### Crystals that contain titanium: density and elastic constant C44

We calculate the density and elastic constant C44 of 10 crystals that contain titanium with PBEsol, using the unnamed code, and collect the results in the table below.

```
crystal     structure  density (g/cm³)  C44 (GPa)
Ti3Co4Pt         R-3m             9.60         59
TiCdCo6C2      P4/mmm             8.56         88
ZrTi2NbN4      P4/mmm             6.75        132
ZrTiCu         P4/nmm             6.68         48
Ti2PdSi2       P4/mbm             5.92        129
Sr3Ti2RuO9      P-3m1             5.66        115
Ti3AlC2      P6_3/mmc             4.33        128
MgTi2O4        spinel             4.08         69
TiH2           I4/mmm             3.97         21
TiAl5Co        P4/mmm             3.83         75
```

The elastic constant C44 and the density show no clear relation in this table. With 132 GPa, ZrTi2NbN4 tops the table in elastic constant C44, and TiH2 comes last with 21 GPa. Some of these crystals exist only on paper, and calculations of this kind do not tell whether the others can be made.